Densities of states near the Fermi level of crystals of four elements

Using SIESTA 5.4.2 with RPBE, I obtained densities of states near the Fermi level for 13 crystals of four elements. These are listed in the table. I took the crystal structures from a previous relaxation with PBEsol. The mean atomic mass is not a result of the calculations. It follows directly from the formula.

| crystal | structure | DOS within 0.2 eV of the Fermi level (states/eV per atom) | mean atomic mass (u) |
|---|---|---|---|
| ScTaNb2Mn2 | Imm2 | 0.715 | 86.9 |
| YFeNiSi2 | I-4m2 | 0.600 | 51.9 |
| BaNbAl2O6 | R32 | 0.526 | 38.0 |
| HfTi2CN2 | I4/mmm | 0.364 | 52.4 |
| Hf2TiCN2 | P-3m1 | 0.332 | 74.1 |
| Ni3PtSi2Ge2 | Pm | 0.306 | 71.6 |
| Si2Ge2PbC | P3m1 | 0.271 | 70.1 |
| ZrHf2CN2 | P-3m1 | 0.267 | 81.4 |
| Li4InAg2Bi | R3m | 0.247 | 70.9 |
| NbSnPb2O6 | P4mm | 0.155 | 72.2 |
| CdSnTeSe | Cm | 0.102 | 109.4 |
| Li2AlAuAs2 | R3m | 0.092 | 64.6 |
| Ga2CdSiO6 | P-6m2 | 0.056 | 37.6 |

Of all the crystals, ScTaNb2Mn2 has the highest density of states near the Fermi level, at 0.715 states/eV per atom, and Ga2CdSiO6 has the lowest, at 0.056 states/eV per atom. No clear connection between the mean atomic mass and the density of states near the Fermi level shows up in these results. I separated the 3 crystals that contain niobium from the rest. Their mean density of states near the Fermi level is 0.465 states/eV per atom, that of the rest 0.264 states/eV per atom.

I note that calculations like these cannot tell which of the crystals can be made. Some of them exist only on paper.